A computational survey of formation energy and electronic permittivity in crystals that contain scandium

For 10 crystals that contain scandium, the formation energy and electronic permittivity were determined by calculation. The method was PBEsol and the code was VASP 6.6.1.

```
crystal      structure  formation energy (eV/atom)  electronic relative permittivity
ScNbSi2O8        I-4m2                     −3.0067                               4.7
Ca2ScTaO6       P4/mmm                     −3.1519                               4.9
YScNb2O8            P2                     −3.2247                               5.3
Y2ScCu3O6         C2/m                     −2.4348                               5.4
YScV2O8            I-4                     −3.0171                               5.6
ScN        zinc blende                     −1.7210                               6.8
ScInN2           I-42d                     −0.8648                               6.8
ScBN2           Pmc2_1                     −1.1739                               7.4
ScTlS2        P6_3/mmc                     −1.4011                               9.4
LuScInN3          Imm2                     −1.2603                               9.6
```

In broad terms, the electronic permittivity tends to be higher where the formation energy is higher. Comparing ScInN2 with ScTlS2 illustrates a departure from the trend. With a formation energy of −0.8648 eV/atom against −1.4011 eV/atom, ScInN2 might be expected to follow the pattern, yet its electronic permittivity of 6.8 is lower than the 9.4 found for ScTlS2.

Another deviation concerns ScNbSi2O8 and YScNb2O8. Although the formation energy of ScNbSi2O8 is higher (−3.0067 eV/atom versus −3.2247 eV/atom), its electronic permittivity is lower (4.7 versus 5.3). Values of the electronic permittivity range from 4.7 for ScNbSi2O8 to 9.6 for LuScInN3.

Whether all of these crystals can actually be prepared is not addressed by calculations of this type, and several exist only in theory.